Crystals that contain gallium: mean nearest-neighbour distance, formation energy and density

Below are mean nearest-neighbour distance, formation energy and density for 12 crystals that contain gallium. The values come from SevenNet-l3i5+D3(BJ) calculations run in SevenNet 0.13.0.

| crystal | structure | mean nearest-neighbour distance (Å) | formation energy (eV/atom) | density (g/cm³) |
|---|---|---|---|---|
| GaIn5Se6 | Cm | 2.608 | -0.49 | 5.4 |
| Al5Ga3Sb4As4 | Cm | 2.518 | -0.07 | 4.5 |
| AlGa2In3Se4S2 | Cm | 2.487 | -0.56 | 4.7 |
| Ga2SeS | R3m | 2.411 | -0.63 | 4.5 |
| GaB2Sb3 | Cc | 2.334 | 0.30 | 6.0 |
| AlGaAg2S4 | Ama2 | 2.302 | -0.61 | 4.3 |
| Sc2GaN3 | I4/mmm | 2.136 | -1.46 | 5.2 |
| ScGaInN3 | Pc | 2.021 | -0.74 | 5.4 |
| MgGaInO4 | R3m | 1.996 | -2.08 | 5.5 |
| GaInO3 | Cm | 1.968 | -1.69 | 6.3 |
| Al4GaIn3N8 | Cm | 1.940 | -0.75 | 5.3 |
| Mg2Ga2O5 | P2_1/m | 1.876 | -2.28 | 4.1 |

Mostly, the formation energy is higher in crystals whose mean nearest-neighbour distance is larger. The tendency does not always hold. For GaIn5Se6, the mean nearest-neighbour distance is larger than for GaB2Sb3 (2.608 Å against 2.334 Å), and still its formation energy is lower (-0.49 eV/atom against 0.30 eV/atom).